For 12 films that contain niobium, the table reports density of states near the Fermi level and work function as obtained from calculations with RPBE. These calculations were carried out in VASP 6.6.1. The geometries used here come from an earlier relaxation with PBE.

| crystal | crystal structure | film | DOS within 0.2 eV of the Fermi level (states/eV per atom) | work function (eV) |
|---|---|---|---|---|
| Nb5V2Mn3(010) | – | 11 Å, V at the surface | 1.09 | 4.5 |
| Nb5Mn3Fe2(010) | – | 11 Å, Fe at the surface | 1.02 | 4.1 |
| NbIr3(111) | Cu3Au type | 9.1 Å | 0.82 | 5.0 |
| NbSi2(0001) | P6_422 | 8.8 Å | 0.80 | 3.9 |
| NbW2(010) | Cmmm | 9.1 Å | 0.78 | 4.5 |
| ZrNbSiB(11-20) | R3m | 5.1 Å | 0.67 | 3.8 |
| NbN(11-20) | WC type | 5.9 Å | 0.61 | 3.9 |
| YNbSi4(010) | Amm2 | 7.3 Å | 0.58 | 4.3 |
| TaNbWSi6(001) | – | 13 Å, Nb at the surface | 0.54 | 3.8 |
| TaNbWC3(010) | Imm2 | 4.4 Å | 0.50 | 3.5 |
| Ti2NbN3(010) | Immm | 6.5 Å | 0.43 | 2.7 |
| TaNbC2(11-20) | R-3m | 9.5 Å | 0.38 | 3.7 |

At 5.0 eV, the work function of NbIr3(111) is the largest in the set. At 2.7 eV, that of Ti2NbN3(010) is the smallest. In most cases, a larger work function goes with a higher density of states near the Fermi level. NbW2(010) runs against this tendency when compared with Nb5Mn3Fe2(010). Its work function is larger, with 4.5 eV as opposed to 4.1 eV. Its density of states near the Fermi level, however, is lower, with 0.78 states/eV per atom as opposed to 1.02 states/eV per atom. YNbSi4(010) likewise breaks the pattern relative to NbSi2(0001). It has the larger work function of the two, 4.3 eV compared with 3.9 eV. Its density of states near the Fermi level is nonetheless lower, 0.58 states/eV per atom compared with 0.80 states/eV per atom.